The table lists the calculated volume per atom, maximum zone-centre phonon frequency without LO shift and minimum optical phonon frequency of 17 crystals of space group I4/mcm. All values were obtained with PBEsol in VASP.

| crystal | volume per atom (Å³) | max. phonon at Γ, no LO shift (cm⁻¹) | min. optical phonon at Γ (cm⁻¹) |
|---|---|---|---|
| BaTe2 | 37.221 | 172.8 | -32.9 |
| TlAgI2 | 31.877 | 137.4 | 20.5 |
| KAlTe2 | 31.204 | 335.8 | 59.5 |
| GaTlTe2 | 29.466 | 220.1 | 24.0 |
| Th2Al | 27.143 | 272.6 | 72.2 |
| In2Ag | 21.773 | 172.9 | 52.2 |
| Hf2Rh | 18.804 | 223.1 | 72.5 |
| Zr2Ni | 17.695 | 224.6 | 125.5 |
| Al5Pt | 16.722 | 455.1 | 107.7 |
| Mg2Ni | 16.715 | 289.7 | -53.4 |
| LaLuO3 | 14.097 | 769.7 | -206.6 |
| CaPbO3 | 14.044 | 657.3 | -200.7 |
| SrZrO3 | 13.745 | 798.2 | -88.1 |
| LuYO3 | 13.361 | 855.2 | -286.4 |
| SrSnO3 | 13.266 | 739.9 | -84.8 |
| AlInO3 | 9.920 | 880.4 | -274.5 |
| MnZnO3 | 9.426 | 919.0 | -254.0 |

The volume per atom is largest for BaTe2 (37.221 Å³) and smallest for MnZnO3 (9.426 Å³). In general, a higher maximum zone-centre phonon frequency without LO shift is accompanied by a smaller volume per atom. Counter to this tendency, the volume per atom of KAlTe2 (31.204 Å³) is larger than that of Hf2Rh (18.804 Å³), even though the maximum zone-centre phonon frequency without LO shift of KAlTe2 is higher (335.8 cm⁻¹ vs 223.1 cm⁻¹). A mean volume per atom of 32.630 Å³ is obtained for the 3 crystals that contain tellurium, compared with 17.042 Å³ for the rest. Negative entries in the phonon frequency table correspond to imaginary frequencies. A structure with such frequencies is not stable in this form.